Below are 10 crystals of the Cu3Au type with their density and lattice parameter a. The values come from calculations with PBE, run in GPAW. The mean atomic mass comes from the chemical formula, not from the calculations.

```
crystal,density (g/cm³),a (Å),mean atomic mass (u)
Fe3Si,7.1,3.583,49
Fe3Ge,8.2,3.647,60
GaCu3,8.4,3.714,65
Al3Co,4.2,3.798,35
Fe3Sn,8.6,3.815,72
NbRu3,11.2,3.891,99
ZrZn3,7.1,4.064,72
YPb3,10.1,4.887,178
NaBi3,8.8,4.964,162
CaBi3,8.9,5.000,167
```

Crystals with a higher mean atomic mass mostly have a larger lattice parameter a too. Not every pair fits. For Fe3Ge the mean atomic mass is 60 u, for Al3Co it is 35 u, so Fe3Ge has the higher mean atomic mass. Its lattice parameter a, 3.647 Å, is still smaller than that of Al3Co, 3.798 Å. Crystals that contain iron, 3 of them, have a mean lattice parameter a of 3.682 Å. The remaining ones have a mean of 4.331 Å. The lattice parameter a climbs steadily in the series Fe3Si 3.583 Å, Fe3Ge 3.647 Å, Fe3Sn 3.815 Å, in which one element moves down its group. Of these crystals, CaBi3 has the largest lattice parameter a, at 5.000 Å. Fe3Si has the smallest lattice parameter a, at 3.583 Å.